The table below lists density of states near the Fermi level, surface energy and band gap for 10 films that contain selenium, all calculated with PBEsol in Quantum ESPRESSO 7.5.

| crystal | crystal structure | film | DOS within 0.2 eV of the Fermi level (states/eV per atom) | surface energy (J/m²) | band gap (eV) |
|---|---|---|---|---|---|
| CoNiSe4(110) | P2/m | 11.6 Å | 0.7 | 0.52 | 0.000 |
| CrCuSe2(11-20) | R3m | 7.4 Å | 0.2 | 0.56 | 0.000 |
| Ni3Se4(001) | C2/m | 5.3 Å | 0.8 | 0.85 | 0.000 |
| ZrHfSe4(11-20) | R-3m | 5.0 Å | 0.2 | 0.03 | 0.000 |
| CoPtSeO(11-20) | R3m | 7.7 Å | 0.7 | 0.66 | 0.000 |
| LiNiSeS(11-20) | P3m1 | 6.9 Å | 0.5 | 0.67 | 0.000 |
| ScSe(001) | rock salt | 10.8 Å | 0.6 | 0.44 | 0.000 |
| KNi2Se2(101) | I4/mmm | 7.4 Å | 1.0 | 0.42 | 0.000 |
| NiSe(11-20) | R3m | 19.7 Å | 0.5 | 0.71 | 0.000 |
| MnSe2(001) | Pa-3 | 11.6 Å | 0.7 | 0.71 | 0.000 |

In this set, the surface energy does not follow the density of states near the Fermi level in any recognizable way. Between ZrHfSe4(11-20), at 0.03 J/m², and Ni3Se4(001), at 0.85 J/m², lie all other surface energies of the table.